Crystals that contain arsenic: density and volume per atom

The table below lists density and volume per atom for 8 crystals that contain arsenic, calculated with r2SCAN in VASP 6.6.1.

```
crystal       structure  density (g/cm³)  volume per atom (Å³)
LiBeAs         P6_3/mmc             3.21                  15.6
Al5Ga3As8          P3m1             4.29                  22.8
Cd2GeSnAsP3          Pc             4.87                  24.9
GaInAsP          P222_1             4.99                  24.2
Ga4Cu2AsPSe4       C222             5.27                  21.7
In3As2P            C222             5.28                  27.5
Hf2As2S           P-3m1             7.55                  23.7
LaYRh2As2          Imm2             7.70                  21.0
```

There is no clear link between density and volume per atom in this set. Density is simply mass per atom over volume per atom. In practical units, with u for the mass and Å³ for the volume, the quotient times 1.6605 is the density in g/cm³. Taking the 4 crystals that contain phosphorus separately, their mean volume per atom comes to 24.6 Å³, while the others average 20.8 Å³. Although Ga4Cu2AsPSe4 and In3As2P share nearly the same density (5.27 g/cm³, 5.28 g/cm³), they differ clearly in volume per atom (21.7 Å³, 27.5 Å³). In3As2P has the largest volume per atom here, at 27.5 Å³, and LiBeAs the smallest, at 15.6 Å³.